Below are 14 crystals that contain oxygen. Their volume per atom and density come from PET-MAD-S 1.6 calculations run in UPET 0.3.1. Mean atomic masses are given for comparison. They follow from the formula and are not an output of the calculations.

```
crystal                mean atomic mass (u)  volume per atom (Å³)  density (g/cm³)
ZrHfTi2O8 (Amm2)                       41.1                 10.57            6.461
GaCdCuO3 (P3m1)                        48.9                 11.02            7.376
AlInCu2W4O16 (C2)                      52.5                 11.10            7.855
HfTiO4 (P-42_1m)                       48.4                 11.46            7.012
Ta3WO8 (Pmmm)                          71.2                 11.53           10.256
Nb2GeSnO8 (Cmm2)                       42.1                 12.22            5.722
Sr2TiO4 (I4/mmm)                       41.0                 13.63            4.997
Nb2O5 (Cmmm)                           38.0                 13.80            4.570
KLiNb2O6 (C2)                          32.8                 13.83            3.935
BaSrHfSnO6 (P4_2/mmc)                  61.8                 14.02            7.323
WMoO6 (Imma)                           47.0                 14.08            5.540
SiGeO4 (Pc)                            27.5                 15.06            3.026
K2Al2Sb2O7 (P-3m1)                     37.5                 17.04            3.656
Sr3SnO (Pm-3m)                         79.5                 27.38            4.822
```

The largest volume per atom in the set belongs to Sr3SnO at 27.38 Å³, the smallest to ZrHfTi2O8 at 10.57 Å³. Sorting by volume per atom roughly sorts by density as well, but in the opposite direction. This does not hold for Ta3WO8 against ZrHfTi2O8. With 11.53 Å³ its volume per atom is larger than the 10.57 Å³ of ZrHfTi2O8, but its density is higher: 10.256 g/cm³ compared with 6.461 g/cm³. Ta3WO8 has the larger volume per atom but still the higher density. This follows from the heavier atoms in Ta3WO8: 71.2 u on average, against 41.1 u in ZrHfTi2O8. Density is mean atomic mass over volume per atom, and the mass difference outweighs the volume difference. The 3 crystals that contain strontium have a mean volume per atom of 18.34 Å³, the others one of 12.88 Å³. Calculations of this kind do not show whether all of these crystals can be made. Some of them exist only on paper.